Using CP2K 2026.2, optB88-vdW calculations were carried out for 14 crystals with the rock-salt structure. The table holds their calculated longitudinal speed of sound, Debye temperature and volume per atom.

| crystal | longitudinal speed of sound (km/s) | elastic Debye temperature (K) | volume per atom (Å³) |
|---|---|---|---|
| TiC | 10.1 | 925.9 | 10.2 |
| NbC | 8.6 | 743.1 | 11.4 |
| TiB | 8.2 | 647.4 | 11.7 |
| ZrN | 7.9 | 648.8 | 12.3 |
| InN | 5.9 | 480.4 | 13.3 |
| HfN | 5.9 | 490.9 | 11.6 |
| YS | 5.8 | 373.1 | 20.9 |
| TaN | 5.6 | 417.0 | 10.7 |
| ZnS | 5.6 | 404.4 | 16.8 |
| GeS | 5.5 | 401.0 | 20.9 |
| HfB | 5.1 | 391.4 | 14.1 |
| TaSi | 5.0 | 346.4 | 17.2 |
| LaS | 4.9 | 290.6 | 25.6 |
| LuS | 4.5 | 287.8 | 19.3 |

Of all entries, LaS gave the largest volume per atom (25.6 Å³) and TiC the smallest (10.2 Å³). The Debye temperature mostly fell as the volume per atom rose across the table. ZrN and TaN went against this tendency. ZrN had the larger volume per atom (12.3 Å³ against 10.7 Å³), yet its Debye temperature (648.8 K) was higher than that of TaN (417.0 K). Likewise, GeS showed the larger volume per atom (20.9 Å³, compared with 17.2 Å³ for TaSi), while its Debye temperature was higher (401.0 K, compared with 346.4 K). The 5 crystals that contain sulfur had a mean volume per atom of 20.7 Å³. The others had a mean of 12.5 Å³.